For 12 crystals of space group I4mm I ran PET-MAD-S 1.6 calculations in UPET 0.3.1. The table gives the resulting minimum optical phonon frequency, elastic constant C44 and shear modulus.

| crystal | min. optical phonon at Γ (cm⁻¹) | C44 (GPa) | shear modulus (GPa) |
|---|---|---|---|
| AlGaInAs3 | 42.82 | 32 | 37.64 |
| Ba4BiSb | 46.70 | 14 | 16.72 |
| Zr3Hf4C3N4 | 64.91 | 125 | 153.95 |
| V3W2MoSi3 | 72.59 | 84 | 100.09 |
| SrAgSi3 | 94.39 | 47 | 31.13 |
| HfTiNbN3 | 105.15 | 87 | 127.66 |
| Hf2NbC2N | 109.57 | 126 | 164.34 |
| ZrHf2C2N | 114.85 | 144 | 165.19 |
| LuScInN3 | 115.28 | 137 | 130.61 |
| AlWBi | 117.36 | 90 | 80.84 |
| WSiGe | 188.27 | 152 | 151.44 |
| MoSiGe | 198.74 | 175 | 163.21 |

The elastic constant C44 and the shear modulus tend to rise together in this table. Compare WSiGe and Hf2NbC2N. The elastic constant C44 of WSiGe is higher (152 GPa against 126 GPa), but its shear modulus, 151.44 GPa, is lower than that of Hf2NbC2N, 164.34 GPa.